### Crystals of three elements, calculated effective hole mass and shear modulus

The table below lists the effective hole mass and shear modulus of 13 crystals of three elements, as calculated with r2SCAN in VASP. The mean atomic mass is included for reference. It is obtained from the formula, not from the calculations.

```json
[
  {"crystal": "AgSbS2 (R3m)", "hole mass (mₑ)": 0.28, "mean atomic mass (u)": 73, "shear modulus (GPa)": 10},
  {"crystal": "Cd2TeSe (P-4m2)", "hole mass (mₑ)": 0.21, "mean atomic mass (u)": 108, "shear modulus (GPa)": 15},
  {"crystal": "In2CdSe4 (I-4)", "hole mass (mₑ)": 0.33, "mean atomic mass (u)": 94, "shear modulus (GPa)": 16},
  {"crystal": "In3AsP2 (Imm2)", "hole mass (mₑ)": 0.12, "mean atomic mass (u)": 80, "shear modulus (GPa)": 33},
  {"crystal": "ZrSiSe4 (I4_1/amd)", "hole mass (mₑ)": 0.86, "mean atomic mass (u)": 73, "shear modulus (GPa)": 34},
  {"crystal": "AlInP2 (P-4m2)", "hole mass (mₑ)": 0.29, "mean atomic mass (u)": 51, "shear modulus (GPa)": 42},
  {"crystal": "Al6As5N (P31m)", "hole mass (mₑ)": 0.34, "mean atomic mass (u)": 46, "shear modulus (GPa)": 51},
  {"crystal": "PbAs2O6 (P-31m)", "hole mass (mₑ)": 0.61, "mean atomic mass (u)": 50, "shear modulus (GPa)": 63},
  {"crystal": "VAlO4 (Cmcm)", "hole mass (mₑ)": 1.94, "mean atomic mass (u)": 24, "shear modulus (GPa)": 75},
  {"crystal": "TiNiSn (half-Heusler)", "hole mass (mₑ)": 0.86, "mean atomic mass (u)": 75, "shear modulus (GPa)": 76},
  {"crystal": "AlB2As3 (Imm2)", "hole mass (mₑ)": 0.24, "mean atomic mass (u)": 46, "shear modulus (GPa)": 85},
  {"crystal": "TiAl2O5 (Cmcm)", "hole mass (mₑ)": 1.05, "mean atomic mass (u)": 23, "shear modulus (GPa)": 106},
  {"crystal": "YSc4N5 (I4/m)", "hole mass (mₑ)": 0.36, "mean atomic mass (u)": 34, "shear modulus (GPa)": 154}
]
```

A higher mean atomic mass tends to go with a lower shear modulus in this table. TiNiSn and AlInP2 run against this tendency. Although TiNiSn has the higher mean atomic mass (75 u, compared with 51 u for AlInP2), its shear modulus of 76 GPa is higher than the 42 GPa of AlInP2. The tendency is also not followed by In3AsP2 and AgSbS2. For In3AsP2, the mean atomic mass (80 u) is higher than for AgSbS2 (73 u), but the shear modulus (33 GPa) is higher than for AgSbS2 (10 GPa). A mean shear modulus of 22 GPa is found for the 3 crystals that contain selenium, compared with 70 GPa for the rest. The shear modulus ranges from 10 GPa for AgSbS2 to 154 GPa for YSc4N5.